# Density of states near the Fermi level and mean nearest-neighbour distance of crystals of space group Amm2

What follows is a table of density of states near the Fermi level and mean nearest-neighbour distance for 17 crystals of space group Amm2, computed with LDA in the unnamed plane-wave code. Only the mean atomic mass is not a calculated value here. It is taken from the formula of each crystal.

```
crystal      mean atomic mass (u)  DOS within 0.2 eV of the Fermi level (states/eV per atom)  mean nearest-neighbour distance (Å)
Cu3Au3Bi2                     150                                                       0.36                               2.6591
CaGeSnPb5O2                   130                                                       0.29                               2.5046
In2Cu3Au3                     126                                                       0.33                               2.6382
Hf2Ta3N5                       97                                                       0.44                               2.2041
AlCuTe2                        86                                                       0.23                               2.6444
Ta3V2N5                        71                                                       0.12                               2.1239
Mo6BC3                         62                                                       0.55                               2.2430
TiAl4W                         57                                                       0.60                               2.6460
TiAl4Mo                        42                                                       0.62                               2.6353
TiNbAl4                        41                                                       0.41                               2.6775
V6BC3                          35                                                       0.49                               2.0473
Ti6BC3                         33                                                       0.74                               2.1297
V2InCoH6                       28                                                       0.45                               1.6949
Si4GeC3                        28                                                       0.11                               1.9392
YFe2CoH6                       27                                                       0.64                               1.6723
YV2CoH6                        26                                                       0.50                               1.7095
ScV2CoH6                       21                                                       0.50                               1.6881
```

As a rough guide, the crystals whose mean nearest-neighbour distance is larger are mostly also the ones whose mean atomic mass is higher. Compare TiNbAl4 with CaGeSnPb5O2: the mean nearest-neighbour distance is 2.6775 Å for TiNbAl4 and 2.5046 Å for CaGeSnPb5O2, so TiNbAl4 has the larger mean nearest-neighbour distance. Even so, its mean atomic mass of 41 u is lower than the 130 u of CaGeSnPb5O2. A further case is TiAl4W compared with Hf2Ta3N5. Its mean nearest-neighbour distance is larger, 2.6460 Å rather than 2.2041 Å, while its mean atomic mass is lower, 57 u rather than 97 u.